The following 10 point defects in crystals that contain silicon were calculated with PBEsol in the unnamed code, and the table gives their change in volume per atom and substitution energy.

```json
[
  {"crystal": "Ni3Si", "crystal structure": "Cu3Au type", "defect": "Sb-doped, cell of 32 atoms", "change in volume (%)": 2.528, "substitution energy (eV)": 1.67},
  {"crystal": "UOs2Si2", "crystal structure": "I4/mmm", "defect": "As-doped, cell of 40 atoms", "change in volume (%)": 0.319, "substitution energy (eV)": 0.79},
  {"crystal": "NiSi2", "crystal structure": "fluorite", "defect": "Cu-doped, cell of 48 atoms", "change in volume (%)": -0.341, "substitution energy (eV)": -0.45},
  {"crystal": "TaSi4C5", "crystal structure": "P3m1", "defect": "Bi-doped, cell of 40 atoms", "change in volume (%)": 1.738, "substitution energy (eV)": 3.99},
  {"crystal": "MgSiO3", "crystal structure": "R-3", "defect": "In-doped, cell of 40 atoms", "change in volume (%)": 4.096, "substitution energy (eV)": 6.80},
  {"crystal": "Zr3SiGe2N8", "crystal structure": "Imm2", "defect": "In-doped, cell of 28 atoms", "change in volume (%)": 0.701, "substitution energy (eV)": 5.27},
  {"crystal": "CoSi2", "crystal structure": "fluorite", "defect": "In-doped, cell of 48 atoms", "change in volume (%)": 3.161, "substitution energy (eV)": 3.97},
  {"crystal": "ZnSiP2", "crystal structure": "I-42d", "defect": "Sb-doped, cell of 32 atoms", "change in volume (%)": 2.479, "substitution energy (eV)": 2.17},
  {"crystal": "Si5Ge6Pb", "crystal structure": "P3m1", "defect": "Bi-doped, cell of 36 atoms", "change in volume (%)": 1.780, "substitution energy (eV)": 0.99},
  {"crystal": "Sc5Si3", "crystal structure": "P6_3/mcm", "defect": "Zr-doped, cell of 48 atoms", "change in volume (%)": 0.024, "substitution energy (eV)": 0.05}
]
```

The largest change in volume per atom in the table belongs to In-doped MgSiO3 (4.096 %), the smallest to Cu-doped NiSi2 (-0.341 %). Crystals with a higher substitution energy tend to have a larger change in volume per atom as well, though not in every case. In-doped Zr3SiGe2N8 and Sb-doped Ni3Si do not follow this tendency. In-doped Zr3SiGe2N8 has the higher substitution energy (5.27 eV against 1.67 eV), but its change in volume per atom (0.701 %) is smaller than that of Sb-doped Ni3Si (2.528 %). All defects are treated as neutral, with energies for atoms exchanged with the pure elements.